The table lists maximum gap near the Fermi level, outward shift of the neighbours and defect formation energy for 6 scandium vacancies in crystals that contain nitrogen, calculated at the PBEsol level with Quantum ESPRESSO 7.5.

```
crystal	crystal structure	defect	max. gap near the Fermi level (eV)	mean outward shift of neighbours (Å)	defect formation energy (eV)
ScInN2	R-3m	Sc vacancy, cell of 27 atoms	2.244	0.17	9.1
ScN	zinc blende	Sc vacancy, cell of 31 atoms	1.722	0.36	6.5
Sc3AlIn3N7	Cm	Sc vacancy (site 2 of 3), cell of 27 atoms	1.699	0.15	9.1
Sc4InN5	C2/m	Sc vacancy (site 2 of 2), cell of 29 atoms	1.073	0.15	9.5
Sc3InN4	P4/mmm	Sc vacancy (site 2 of 2), cell of 31 atoms	0.767	0.13	9.6
YSc4Al2N7	Cm	Sc vacancy (site 4 of 4), cell of 41 atoms	0.654	0.16	9.2
```

Among these crystals, the Sc vacancy in ScN shows the largest outward shift of the neighbours and the Sc vacancy in Sc3InN4 the smallest, with 0.36 Å and 0.13 Å. A higher defect formation energy tends to go with a smaller outward shift of the neighbours. Counter to this, the outward shift of the neighbours of the Sc vacancy in YSc4Al2N7 (0.16 Å) is larger than that of the Sc vacancy in Sc3AlIn3N7 (0.15 Å), although the Sc vacancy in YSc4Al2N7 has the higher defect formation energy (9.2 eV against 9.1 eV).

All defects are neutral. Their energies are for atom exchange with the pure elements.